### C-axis phonon-limited resistivity at 300 K, density of states near the Fermi level and lattice parameter c of crystals of space group I4_1md

This memo covers 8 crystals of space group I4_1md. Their c-axis phonon-limited resistivity at 300 K, density of states near the Fermi level and lattice parameter c come from PBEsol calculations run in the unnamed plane-wave code and are given in the table that follows.

| crystal | c-axis phonon-limited resistivity at 300 K (μΩ cm) | DOS within 0.2 eV of the Fermi level (states/eV per atom) | c (Å) |
|---|---|---|---|
| ZrNbCN | 62.69 | 0.33 | 9.0474 |
| TiNbCN | 38.97 | 0.34 | 8.7040 |
| WMoC | 24.09 | 0.40 | 7.9808 |
| VMoN | 31.41 | 0.47 | 7.7266 |
| TiWN | 54.23 | 0.56 | 7.9443 |
| ZrMoC | 123.41 | 0.58 | 8.8362 |
| TiMoC | 100.87 | 0.68 | 8.5072 |
| TiMoN | 170.34 | 0.82 | 8.0862 |

Of the crystals listed, TiMoN has the highest c-axis phonon-limited resistivity at 300 K (170.34 μΩ cm) and WMoC has the lowest c-axis phonon-limited resistivity at 300 K (24.09 μΩ cm). The table shows a positive tendency between density of states near the Fermi level and c-axis phonon-limited resistivity at 300 K. A higher density of states near the Fermi level mostly comes with a higher c-axis phonon-limited resistivity at 300 K. When VMoN and ZrNbCN are compared, the tendency is reversed: VMoN has the higher density of states near the Fermi level, 0.47 states/eV per atom against 0.33 states/eV per atom, yet its c-axis phonon-limited resistivity at 300 K is lower, 31.41 μΩ cm against 62.69 μΩ cm.